**Calculated mean nearest-neighbour distance and density of states near the Fermi level for films that contain molybdenum**

This table collects calculated values for 10 films that contain molybdenum. The properties shown are mean nearest-neighbour distance and density of states near the Fermi level, and every value comes from r2SCAN calculations in VASP.

| crystal | crystal structure | film | mean nearest-neighbour distance (Å) | DOS within 0.2 eV of the Fermi level (states/eV per atom) |
|---|---|---|---|---|
| Ta2MoCN2(010) | Amm2 | 18.2 Å | 2.05 | 0.3 |
| TiMoN2(10-10) | P-3m1 | 9.8 Å | 2.08 | 0.4 |
| W3Mo4(110) | C2/m | 12.9 Å | 2.64 | 0.6 |
| MoB2(11-20) | P6/mmm | 10.6 Å | 1.94 | 0.5 |
| Al5Mo(10-10) | P6_322 | 12.7 Å | 2.68 | 0.3 |
| Ta2W2Mo3(110) | C2/m | 4.4 Å | 2.52 | 0.9 |
| TiMo2S4(010) | C2/m | 4.7 Å | 2.34 | 0.3 |
| WMo2(110) | I4/mmm | 8.9 Å | 2.66 | 0.8 |
| W3MoSi8(010) | Cmmm | 11.7 Å | 2.54 | 0.3 |
| Mo2Si3Ge(010) | Amm2 | 9.1 Å | 2.54 | 0.4 |

It is natural to ask whether the mean nearest-neighbour distance and the density of states near the Fermi level are linked. For the crystals in this table, there is no clear sign that they are.